This table gives calculated values, not measured ones: the work function and density of states near the Fermi level of 8 films with (100) faces, obtained with HSEsol in the unnamed code. The crystal structures come from a prior relaxation with r2SCAN.

| crystal | crystal structure | film | work function (eV) | DOS within 0.2 eV of the Fermi level (states/eV per atom) |
|---|---|---|---|---|
| BaPt4Si4(100) | I4/m | 16.9 Å | 4.211 | 0.223 |
| Ca2CuO3(100) | Immm | 9.7 Å | 3.067 | 0.177 |
| CrAl(100) | P4/nmm | 11.9 Å | 4.272 | 0.413 |
| InSnBi(100) | I4mm | 3.6 Å | 4.102 | 0.471 |
| Nb2Ni(100) | I4/mcm | 6.2 Å | 3.547 | 0.863 |
| Ta2Ni3(100) | P4/nmm | 6.3 Å | 4.234 | 0.592 |
| Nb8In(100) | I4/mmm | 19.7 Å | 3.914 | 0.827 |
| Ti2In5(100) | P4/mbm | 9.9 Å | 3.973 | 0.591 |

In this table, the work function and the density of states near the Fermi level show no clear relation. Of all entries, CrAl(100) reaches the largest work function (4.272 eV), while Ca2CuO3(100) shows the smallest (3.067 eV). The work function hardly separates BaPt4Si4(100) (4.211 eV) from Ta2Ni3(100) (4.234 eV), while the density of states near the Fermi level does: 0.223 states/eV per atom against 0.592 states/eV per atom.